A table of elastic constant C12 and elastic constant C44 for crystals that contain platinum

We calculated the elastic constant C12 and elastic constant C44 of 16 crystals that contain platinum with SevenNet-0 in SevenNet, and the results are listed below.

```json
[
  {"crystal": "Na4PtO4 (I4/m)", "C12 (GPa)": 12.0, "C44 (GPa)": 15.1},
  {"crystal": "Co2Cu4PdPt (P4mm)", "C12 (GPa)": 89.7, "C44 (GPa)": 59.3},
  {"crystal": "Pd2Pt3 (I4/mmm)", "C12 (GPa)": 123.5, "C44 (GPa)": 81.8},
  {"crystal": "Ga4NiCu4Pt (P4mm)", "C12 (GPa)": 131.3, "C44 (GPa)": 21.6},
  {"crystal": "ZrPtRuSi2 (I-4m2)", "C12 (GPa)": 140.6, "C44 (GPa)": 4.8},
  {"crystal": "Mn5Ni4Pt (P4/mmm)", "C12 (GPa)": 144.9, "C44 (GPa)": 56.8},
  {"crystal": "Al4AgPtRu2 (R-3m)", "C12 (GPa)": 151.2, "C44 (GPa)": 30.9},
  {"crystal": "Al4Ni2PtRu (R-3m)", "C12 (GPa)": 155.6, "C44 (GPa)": 27.8},
  {"crystal": "MnCo6Pt (P4/mmm)", "C12 (GPa)": 155.7, "C44 (GPa)": 70.4},
  {"crystal": "Co3NiPt (P3m1)", "C12 (GPa)": 174.8, "C44 (GPa)": 42.6},
  {"crystal": "Ni2Pt12Ru (I4/m)", "C12 (GPa)": 176.8, "C44 (GPa)": 85.0},
  {"crystal": "Cu2Pt3 (P-3m1)", "C12 (GPa)": 181.5, "C44 (GPa)": 15.5},
  {"crystal": "MnFePt6 (P4/mmm)", "C12 (GPa)": 190.6, "C44 (GPa)": 58.7},
  {"crystal": "HfNiPtSi2 (I-4m2)", "C12 (GPa)": 199.3, "C44 (GPa)": 36.0},
  {"crystal": "NbCo2Pt (P4/mmm)", "C12 (GPa)": 217.2, "C44 (GPa)": 43.1},
  {"crystal": "Fe2NiPt (P3m1)", "C12 (GPa)": 233.1, "C44 (GPa)": 43.2}
]
```

- Sorting by elastic constant C12 leaves the elastic constant C44 scattered without a clear pattern.
- Compare Al4Ni2PtRu with MnCo6Pt: the elastic constant C12 is almost equal, 155.6 GPa against 155.7 GPa, while the elastic constant C44 is 27.8 GPa against 70.4 GPa.
- Of all the crystals in the table, Ni2Pt12Ru has the highest elastic constant C44 at 85.0 GPa, while ZrPtRuSi2 has the lowest elastic constant C44 at 4.8 GPa.